Density, volume per atom and maximum atomic spin moment in crystals that contain manganese

I ran LDA calculations in CP2K on 9 crystals that contain manganese to get their density, volume per atom and maximum atomic spin moment. The table gives the results.

```
crystal                density (g/cm³)  volume per atom (Å³)  max. spin moment of an atom (μB)
MnNiSb (half-Heusler)             8.13                16.026                              3.86
MnS (R-3m)                        4.71                15.329                              4.29
MgMn3Te4 (P-4m2)                  4.91                29.584                              4.46
Mn2SbBr (R3m)                     6.09                21.234                              3.40
MnI2 (CdI2 type)                  5.50                31.089                              4.71
CaMnS2 (R3m)                      2.71                24.357                              4.67
MnCdTeSe (R3m)                    5.50                28.237                              4.71
MnS2 (Fd-3m)                      4.01                16.444                              2.94
MnBi2Te2S2 (R3m)                  7.33                25.633                              4.58
```

MnI2 and CaMnS2 have nearly the same maximum atomic spin moment (4.71 μB and 4.67 μB), but clearly different values of volume per atom: 31.089 Å³ and 24.357 Å³. As a rule, a larger maximum atomic spin moment goes with a larger volume per atom in this table. Compare MnS with Mn2SbBr: the first has the larger maximum atomic spin moment (4.29 μB against 3.40 μB) and still the smaller volume per atom (15.329 Å³ against 21.234 Å³). A further exception appears when I compare CaMnS2 with MgMn3Te4. CaMnS2 has the larger maximum atomic spin moment of the two, 4.67 μB against 4.46 μB, yet the volume per atom of CaMnS2 is smaller, with 24.357 Å³ against 29.584 Å³ for MgMn3Te4. For the 3 entries that contain tellurium, the mean maximum atomic spin moment comes to 4.58 μB, compared with 3.98 μB for all others.